The table lists the surface energy, mean nearest-neighbour distance and work function of 15 films that contain niobium, calculated with PBE in Quantum ESPRESSO 7.5.

```
crystal            crystal structure    film  surface energy (J/m²)  mean nearest-neighbour distance (Å)  work function (eV)
TaNbTe8(100)                    P422  19.9 Å                    0.1                                2.902                4.71
TiNbO4(100)                     Cmmm   6.7 Å                    0.5                                1.911                4.66
Nb3Te4(0001)                  P6_3/m   5.5 Å                    0.7                                2.745                4.47
NbAs2(100)                      C2/m   4.1 Å                    1.0                                2.586                5.02
TiNbN2(11-20)                   P3m1   4.8 Å                    1.3                                1.947                3.46
Ti3NbN4(100)                  I4/mmm   8.6 Å                    1.3                                2.082                2.80
Nb3VC2N2(11-20)                P-6m2   7.3 Å                    1.6                                2.038                3.48
NbAlRu2(110)                  P4/mmm   4.4 Å                    2.2                                2.578                4.55
TiNbP2(100)                     Imm2   6.6 Å                    2.4                                2.430                4.59
Ti3NbAl2C2(11-20)               P3m1   6.1 Å                    2.4                                2.217                3.34
NbAl2Ru3(10-10)                P-3m1  15.0 Å                    2.5                                2.597                4.36
NbVCN(11-20)                    P3m1   7.3 Å                    2.5                                2.025                3.94
NbIr3(111)                Cu3Au type   9.1 Å                    2.6                                2.665                5.19
TaNbP2(010)                       Cm   8.3 Å                    2.7                                2.475                4.64
NbW2(010)                       Cmmm   4.5 Å                    2.8                                2.634                4.53
```

The surface energy ranged from 0.1 J/m² for TaNbTe8(100) to 2.8 J/m² for NbW2(010). The surface energy and the mean nearest-neighbour distance did not follow each other in any evident way.